**Crystals of space group Amm2 that contain oxygen: volume per atom and band gap from calculations**

For 12 crystals of space group Amm2 that contain oxygen we calculated the volume per atom and band gap with PBE in SIESTA 5.4.2, and the table collects the results. We didn't compute the mean atomic mass. It is set by the formula of each crystal.

```
crystal    volume per atom (Å³)  mean atomic mass (u)  band gap (eV)
TiWO5                     13.24                 44.53            0.0
VWO5                      12.77                 44.97            0.0
MoSiO5                    11.65                 29.15            0.0
NiAgO4                    10.71                 38.43            0.0
ReW3O12                   14.08                 58.11            0.0
MgV2SnO8                  12.42                 31.07            0.8
TaAlPb2O6                 12.57                 71.83            1.5
Mg3CdO4                   14.17                 31.17            1.7
Zr2GaTlO6                 14.98                 55.25            1.8
MgNb2SnO8                 14.18                 38.07            1.9
Ta2NbVO10                 16.43                 47.55            1.9
MgTa2SnO8                 14.12                 52.74            2.1
```

Of all the crystals here, Ta2NbVO10 has the largest volume per atom, at 16.43 Å³, and NiAgO4 has the smallest, at 10.71 Å³. In general, a larger volume per atom comes with a larger band gap in this table, with some exceptions.

One pair that breaks the pattern is TiWO5 and MgV2SnO8. The volume per atom of TiWO5 is 13.24 Å³ and that of MgV2SnO8 is 12.42 Å³, yet the band gap of TiWO5, 0.0 eV, is smaller than the 0.8 eV of MgV2SnO8. The same thing happens with ReW3O12 and TaAlPb2O6. ReW3O12 has a larger volume per atom than TaAlPb2O6 (14.08 Å³ versus 12.57 Å³), and still its band gap is smaller, 0.0 eV compared with 1.5 eV.

Volumes calculated with PBE tend to be slightly larger than measured, so the densities are slightly too low.